### Crystals that contain aluminium: formation energy, effective hole mass and density

Listed here are 13 crystals that contain aluminium together with their formation energy, effective hole mass and density. The values were computed with revTPSS in VASP. Unlike the other columns, the mean atomic mass was not calculated but derived from the formula.

```
crystal,structure,formation energy (eV/atom),hole mass (mₑ),mean atomic mass (u),density (g/cm³)
Al2Ga2InSb5,Cm,-0.075,0.10,91.7,5.044
AlIn4P5,I-4m2,-0.231,0.19,64.1,4.305
Al3InSbAsP2,Pm,-0.290,0.23,56.8,3.850
Al3Ga2As3P2,Imm2,-0.428,0.24,50.7,3.844
Al3B2As3P2,Imm2,-0.132,0.28,38.9,3.567
Al5As4P,R3m,-0.476,0.30,46.6,3.439
NbAlPb2O6,Fm-3m,-2.157,0.42,63.0,8.628
BaZrAl2O6,I-42m,-2.993,0.95,37.9,5.833
BaAl2SnO6,I-42m,-2.440,0.98,40.6,6.139
LaScAl2O6,I-42m,-3.272,1.01,33.4,5.414
LaLuAl2O6,P-3m1,-3.170,1.80,46.4,6.310
Al3InO6,R3,-2.672,2.00,29.2,5.064
Al3Ga3WO12,R3,-2.279,2.17,35.0,6.036
```

The largest effective hole mass in the table is that of Al3Ga3WO12, at 2.17 mₑ, and the smallest is that of Al2Ga2InSb5, at 0.10 mₑ. In general, the formation energy is lower where the effective hole mass is larger. One departure from this concerns Al3Ga3WO12 and BaZrAl2O6. Although the effective hole mass of Al3Ga3WO12 is larger, at 2.17 mₑ against 0.95 mₑ, its formation energy is higher, at -2.279 eV/atom against -2.993 eV/atom. Averaged over the 7 crystals that contain oxygen, the effective hole mass is 1.33 mₑ, against 0.22 mₑ for the remaining crystals.

Not all of these crystals are known to be obtainable. Such calculations cannot decide this, and some exist only in calculation.